15 films with (001) faces, electron affinity, ionisation energy and band gap. All values calculated with HSE06 in VASP. All crystal structures come from a prior relaxation with PBEsol.

| crystal | crystal structure | film | electron affinity (eV) | ionisation energy (eV) | band gap (eV) |
|---|---|---|---|---|---|
| SnS2(001) | Fd-3m | 10.3 Å | 4.81 | 6.57 | 1.760 |
| InS(001) | Pnnm | 5.9 Å | 4.60 | 5.89 | 1.288 |
| NiWO4(001) | P2/c | 4.9 Å | 4.46 | 8.25 | 3.793 |
| Ag2Te(001) | P2_1/c | 15.2 Å | 4.18 | 4.51 | 0.327 |
| Mg2Cd3O5(001) | – | 12 Å, Mg at the surface | 4.12 | 5.93 | 1.804 |
| TiO2(001) | Pbcn | 9.8 Å | 3.95 | 7.98 | 4.028 |
| PbTe(001) | – | 10 Å, Pb at the surface | 3.52 | 4.75 | 1.224 |
| YNbO4(001) | P2/c | 13.1 Å | 3.34 | 8.26 | 4.922 |
| ZrTiO4(001) | P2/c | 10.2 Å | 3.22 | 7.10 | 3.881 |
| HfTiO4(001) | C2/m | 12.9 Å | 2.96 | 7.77 | 4.814 |
| SnF2(001) | P4_12_12 | 8.2 Å | 1.77 | 6.41 | 4.643 |
| Li4NF(001) | I4_1/a | 4.9 Å | 1.50 | 3.01 | 1.515 |
| Ca3AsN(001) | Pnma | 13.3 Å | 1.41 | 2.36 | 0.951 |
| AlN(001) | rock salt | 12.2 Å | 1.24 | 5.56 | 4.324 |
| KCl(001) | rock salt | 9.4 Å | 1.01 | 7.20 | 6.190 |

The table shows a tendency toward a higher ionisation energy in crystals with a larger band gap. Compare SnF2(001) and NiWO4(001): band gap 4.643 eV against 3.793 eV, ionisation energy 6.41 eV against 8.25 eV. Here the larger band gap comes with an ionisation energy that is lower. Compared with SnS2(001), AlN(001) too has the larger band gap (4.324 eV against 1.760 eV) but an ionisation energy that is lower (5.56 eV against 6.57 eV). YNbO4(001) has the highest ionisation energy in the table (8.26 eV), Ca3AsN(001) the lowest (2.36 eV). The 3 crystals that contain nitrogen have a mean ionisation energy of 3.64 eV, the others one of 6.72 eV.